Below are the band gaps of 6 crystals of space group Pm that contain oxygen. They were calculated, not measured. The method was WC, and the program was SIESTA. Before these calculations, all structures were relaxed with PBEsol. The mean atomic mass depends only on the formula. It is not an output of the calculations.

| crystal | band gap (eV) | mean atomic mass (u) |
|---|---|---|
| La2LuAlO6 | 3.396 | 58 |
| Zr2HfTiO8 | 3.064 | 45 |
| ZrHfTi2O8 | 2.817 | 41 |
| LiNbAlBiO6 | 2.716 | 43 |
| TaSbO5 | 1.016 | 55 |
| LiNbFeBiO6 | 0.616 | 46 |

No crystal in the table exceeds the band gap of La2LuAlO6, which is 3.396 eV. None falls below that of LiNbFeBiO6, which is 0.616 eV. The mean atomic masses and the band gaps of these crystals appear unrelated.